Here the calculated band gaps are shown for 8 crystals of space group R3. The values come from GLLB-SC calculations carried out in GPAW. The crystal structures used here were relaxed beforehand with PBEsol. The mean atomic mass is taken from the formula of each crystal and does not come from the calculations.

| crystal | mean atomic mass (u) | band gap (eV) |
|---|---|---|
| Al2Se3 | 58.2 | 2.8 |
| ScIn3O6 | 48.5 | 4.3 |
| AlIn3O6 | 46.7 | 3.8 |
| Li2NbBiO6 | 41.2 | 3.3 |
| MgTi2GeO6 | 28.9 | 2.6 |
| Sc2AlGaO6 | 28.3 | 7.8 |
| ScAl2GaO6 | 26.5 | 7.7 |
| Ti3Si3N8 | 24.3 | 3.1 |

Looking at the band gap column, Sc2AlGaO6 comes out on top with 7.8 eV and MgTi2GeO6 at the bottom with 2.6 eV. Knowing the band gap of a crystal in this set says little about its mean atomic mass. If only the 3 crystals that contain scandium are considered, the mean band gap is 6.6 eV. The remaining crystals give a mean of 3.1 eV.